Calculated electron affinity, ionisation energy and minimum direct gap of films with (001) faces

We calculated the electron affinity, ionisation energy and minimum direct gap of 10 films with (001) faces. The method was PBE. The calculations ran in VASP. Before these calculations, all structures were relaxed with PBEsol.

| crystal | crystal structure | film | electron affinity (eV) | ionisation energy (eV) | minimum direct gap (eV) |
|---|---|---|---|---|---|
| RbAuTe(001) | Pmma | 21.6 Å | 2.5 | 3.461 | 0.9 |
| MgS(001) | – | 10 Å, Mg at the surface | 2.6 | 5.561 | 3.3 |
| CsBSe3(001) | P2_1/c | 11.8 Å | 3.0 | 4.612 | 1.6 |
| Sc2InN3(001) | Immm | 19.2 Å | 3.2 | 3.671 | 0.5 |
| Hg2P3Cl(001) | C2/c | 3.7 Å | 3.3 | 5.285 | 2.2 |
| Ge(001) | P4_32_12 | 7.0 Å, H-capped | 3.6 | 5.168 | 1.6 |
| SiGe(001) | C2/c | 13.9 Å, H-capped | 3.7 | 4.723 | 1.0 |
| MgTi2O5(001) | Cmcm | 10.0 Å | 3.8 | 6.086 | 2.6 |
| ZrTiO4(001) | I4_1/a | 5.2 Å | 4.1 | 7.363 | 3.2 |
| Al2Ge2O7(001) | C2/c | 9.1 Å | 4.5 | 7.954 | 3.5 |

Al2Ge2O7(001) has the largest electron affinity, with 4.5 eV. RbAuTe(001) has the smallest, with 2.5 eV. Crystals with a higher ionisation energy mostly have a larger electron affinity as well. An exception is MgS(001). Its ionisation energy of 5.561 eV is higher than the 4.723 eV of SiGe(001). Its electron affinity of 2.6 eV is smaller than the 3.7 eV of SiGe(001). The mean electron affinity is 4.1 eV for the 3 crystals that contain oxygen. It is 3.1 eV for the others.